Calculations with optB88-vdW in SIESTA 5.4.2 gave the mean nearest-neighbour distance, density and formation energy of 10 crystals of space group P4mm, which are collected in the table. Unlike the other columns, the mean atomic mass was not calculated but derived from the formula.

| crystal | mean atomic mass (u) | mean nearest-neighbour distance (Å) | density (g/cm³) | formation energy (eV/atom) |
|---|---|---|---|---|
| In4Au3Sn | 146 | 3.0718 | 10.245 | −0.0644 |
| In4Ni3Sn | 94 | 2.8044 | 8.224 | 0.0176 |
| CdSnS2 | 74 | 2.6831 | 4.905 | −0.4846 |
| Ni3PdPt2Si6 | 70 | 2.3814 | 8.541 | −0.3820 |
| LiLaZn4Ge4 | 70 | 2.6503 | 5.806 | −0.2448 |
| Ni3Pt2RuSi6 | 70 | 2.3764 | 8.622 | −0.3875 |
| LiYZn4Ge4 | 65 | 2.6162 | 5.579 | −0.1862 |
| LiScZn4Ge4 | 60 | 2.5901 | 5.346 | −0.0945 |
| Ba2HfTiO6 | 60 | 2.1562 | 7.081 | −3.7004 |
| Ca2H2BrCl | 33 | 2.5247 | 3.051 | −1.8016 |

In general, the mean atomic mass is higher where the mean nearest-neighbour distance is larger. LiScZn4Ge4 and Ni3Pt2RuSi6 do not follow the tendency. The mean nearest-neighbour distance is 2.5901 Å for LiScZn4Ge4 and 2.3764 Å for Ni3Pt2RuSi6, so larger for LiScZn4Ge4, while the mean atomic mass of LiScZn4Ge4 (60 u) is lower than that of Ni3Pt2RuSi6 (70 u). Along LiScZn4Ge4 2.5901 Å, LiYZn4Ge4 2.6162 Å, LiLaZn4Ge4 2.6503 Å, where a single element moves down its group, the mean nearest-neighbour distance increases from each member to the next. Among these crystals the mean nearest-neighbour distance is largest for In4Au3Sn (3.0718 Å) and smallest for Ba2HfTiO6 (2.1562 Å).